This table covers 15 crystals that contain oxygen. Its columns give the band gaps. The numbers come from r2SCAN+D3(BJ) calculations run in VASP. The structures used here were not relaxed with the same method. They were relaxed beforehand with PBE. The mean atomic mass was not computed by the program. It is simply worked out from the formula.

| crystal | structure | band gap (eV) | mean atomic mass (u) |
|---|---|---|---|
| SnO2 | rutile | 1.22 | 50 |
| RbAg3O2 | P-3m1 | 1.50 | 74 |
| MgZn2O3 | P6_3mc | 1.79 | 34 |
| GaInO3 | R3c | 2.06 | 47 |
| MgCdSn2O6 | R3 | 2.18 | 47 |
| AlInO3 | R3c | 2.89 | 38 |
| Sr2I2O | Cmmm | 2.95 | 89 |
| TeO2 | P2_12_12_1 | 3.25 | 53 |
| NaHO | Cmcm | 3.42 | 13 |
| CaCO3 | Pnma | 5.37 | 20 |
| SiO2 | C2/c | 6.15 | 20 |
| SiO2 | I-4 | 6.29 | 20 |
| MgSiO3 | Pnma | 6.31 | 20 |
| Al2O3 | R-3c | 6.69 | 20 |
| CO2 | I-4m2 | 8.33 | 15 |

Let us start with the band gap. CO2 has the largest band gap in the table, at 8.33 eV. SnO2 has the smallest, at 1.22 eV. Now compare the mean atomic mass with the band gap. Crystals with a higher mean atomic mass mostly have a smaller band gap. This is a tendency, not a strict rule. Be careful with this trend. For TeO2, the mean atomic mass is 53 u and the band gap is 3.25 eV. For MgZn2O3, the mean atomic mass is 34 u and the band gap is 1.79 eV. Here the higher mean atomic mass comes with a band gap that is larger. Here is one more case that does not follow the tendency. It concerns MgSiO3 and NaHO. MgSiO3 has a higher mean atomic mass than NaHO (20 u and 13 u). But MgSiO3 has a larger band gap (6.31 eV and 3.42 eV). Some crystals contain silicon. There are 3 of them. On average, their band gap is 6.25 eV. For the others, the average is 3.47 eV.